### Films that contain cadmium: calculated electron affinity, ionisation energy and band gap

For 13 films that contain cadmium, we calculated the electron affinity, ionisation energy and band gap with PBE0@PBE, using GPAW, and the results are collected in the table below. Before these calculations, the structures had been relaxed with PBEsol.

```
crystal           crystal structure    film  electron affinity (eV)  ionisation energy (eV)  band gap (eV)
CdSnO3(11-20)                   R-3   8.2 Å                   5.199                    8.49            3.3
ZnCdF4(010)                    Cmmm  14.0 Å                   4.582                   10.56            6.0
Zn3CdO4(010)                     Cm   6.6 Å                   4.344                    7.78            3.4
CdF2(110)                  fluorite   3.8 Å                   3.729                    9.90            6.2
MgCdSe2(110)                  I-42d  12.7 Å                   3.544                    7.02            3.5
Cd2TeSe(11-20)                 P3m1   8.9 Å                   3.494                    6.42            2.9
CdS(11-20)                 wurtzite   6.2 Å                   3.409                    7.11            3.7
Be2CdHgS4(11-20)               P3m1   9.3 Å                   3.347                    6.62            3.3
Na2CdSnSe4(010)                C2/m   6.0 Å                   3.242                    5.53            2.3
Zn2Cd2TeSe3(010)                 Cm   6.3 Å                   3.185                    6.54            3.4
MgCdS2(11-20)                  P3m1   4.1 Å                   2.906                    7.55            4.6
Cd2PI(11-20)                   P3m1   4.3 Å                   2.780                    6.53            3.7
RbYCdAs2(010)                Cmc2_1  22.5 Å                   2.510                    4.17            1.7
```

Among these crystals, CdSnO3(11-20) has the largest electron affinity at 5.199 eV, while RbYCdAs2(010) has the smallest at 2.510 eV. There is a broad tendency for the ionisation energy to be higher in crystals whose electron affinity is larger. An exception is Cd2TeSe(11-20): its electron affinity is larger than that of MgCdS2(11-20) (3.494 eV against 2.906 eV), yet its ionisation energy is lower (6.42 eV against 7.55 eV).